The following table presents calculated values of the formation energy and density of states near the Fermi level for 10 crystals that contain platinum. The calculations were performed in VASP with PBEsol.

```
crystal      structure  formation energy (eV/atom)  DOS within 0.2 eV of the Fermi level (states/eV per atom)
PdPtGe2         P2_1/m                      -0.521                                                        0.3
Cu3PtSn4          P2/m                      -0.208                                                        0.3
PtGe2Se3          Immm                      -0.163                                                        0.4
Al5NiPt            R3m                      -0.342                                                        0.4
Co3PtSi2Ge2         Pm                      -0.496                                                        0.4
BaInPt           P-6m2                      -0.583                                                        0.7
FeNi2Pt           Pmma                      -0.130                                                        0.8
Fe5Pt2            C2/m                       0.000                                                        1.0
CoNiPt2           Pmmm                      -0.093                                                        1.2
FeNi6Pt           Pmm2                      -0.050                                                        1.3
```

Among the 3 crystals that contain iron, the density of states near the Fermi level averages 1.0 states/eV per atom, whereas the remaining crystals average 0.5 states/eV per atom. On the whole, the density of states near the Fermi level is higher where the formation energy is higher. The tendency does not hold for Cu3PtSn4 and BaInPt. The formation energy is -0.208 eV/atom for Cu3PtSn4 and -0.583 eV/atom for BaInPt, but the density of states near the Fermi level of Cu3PtSn4, 0.3 states/eV per atom, is lower than the 0.7 states/eV per atom of BaInPt.